## Density and mean nearest-neighbour distance of crystals of space group R-3m

This table covers 8 crystals of space group R-3m. Listed are density and mean nearest-neighbour distance, calculated at the PET-OMAD-S level with UPET 0.3.1.

| crystal | density (g/cm³) | mean nearest-neighbour distance (Å) |
|---|---|---|
| NbW3 | 16.148 | 2.7640 |
| Ti3WC4 | 7.836 | 2.1474 |
| HfNiSi4 | 6.341 | 2.3798 |
| MgZnTe2 | 5.893 | 2.8709 |
| Zn2SeS | 5.886 | 2.5538 |
| Mg2Zn3O5 | 5.632 | 2.1176 |
| MgSiSb2 | 5.224 | 2.8200 |
| Si3Ge2 | 3.623 | 2.3798 |

MgZnTe2 has the largest mean nearest-neighbour distance, 2.8709 Å, and Mg2Zn3O5 the smallest, 2.1176 Å. No clear link between density and mean nearest-neighbour distance appears in these data.